The table below holds the net spin moment per atom and density of 8 crystals of space group P-3m1 that contain selenium, obtained from PBEsol calculations performed in the unnamed plane-wave code.

```
crystal     net moment per atom (μB)  density (g/cm³)
CrFeSe2                          0.0             6.87
MnCrSe2                          0.2             6.53
Ba2TiMnSe6                       0.3             5.85
CrNiSe2                          0.6             7.19
MnPt2Se3                         0.8             9.89
Pr2SeO2                          0.8             7.11
Nd2SeO2                          1.2             7.22
Gd2SeO2                          2.8             8.07
```

Crystals with a larger net spin moment per atom tend to have a higher density as well. Ba2TiMnSe6 departs from this trend: its net spin moment per atom of 0.3 μB exceeds the 0.0 μB of CrFeSe2, yet its density of 5.85 g/cm³ is lower than the 6.87 g/cm³ of CrFeSe2. The density spans from 5.85 g/cm³ for Ba2TiMnSe6 to 9.89 g/cm³ for MnPt2Se3.